The table lists the lattice parameter a and density of 8 crystals with the cubic perovskite structure that contain hydrogen, calculated with r2SCAN in GPAW 26.7.0. Mean atomic masses are obtained from the chemical formula, not from the calculations.

| crystal | a (Å) | density (g/cm³) | mean atomic mass (u) |
|---|---|---|---|
| CsBaH3 | 5.1994 | 3.228 | 54.7 |
| CsCdH3 | 4.2957 | 5.202 | 49.7 |
| CsSrH3 | 4.8631 | 3.228 | 44.7 |
| CsZnH3 | 4.0908 | 4.883 | 40.3 |
| ZnInH3 | 3.8311 | 5.411 | 36.6 |
| CsCaH3 | 4.6057 | 2.992 | 35.2 |
| KNbH3 | 3.9555 | 3.623 | 27.0 |
| ZnCuH3 | 3.4881 | 5.163 | 26.4 |

In general, the mean atomic mass is higher where the lattice parameter a is larger. CsCaH3 does not follow this tendency: its lattice parameter a is larger than that of CsZnH3 (4.6057 Å compared with 4.0908 Å), yet its mean atomic mass is lower (35.2 u compared with 40.3 u).

CsBaH3 shows the largest lattice parameter a in the table, 5.1994 Å, while ZnCuH3 shows the smallest, 3.4881 Å. The series CsCaH3 4.6057 Å, CsSrH3 4.8631 Å, CsBaH3 5.1994 Å differs in one element only, taken down its group, and the lattice parameter a increases throughout. Crystals that contain caesium, 5 in this table, reach a mean lattice parameter a of 4.6109 Å. The remaining crystals have a mean of 3.7582 Å.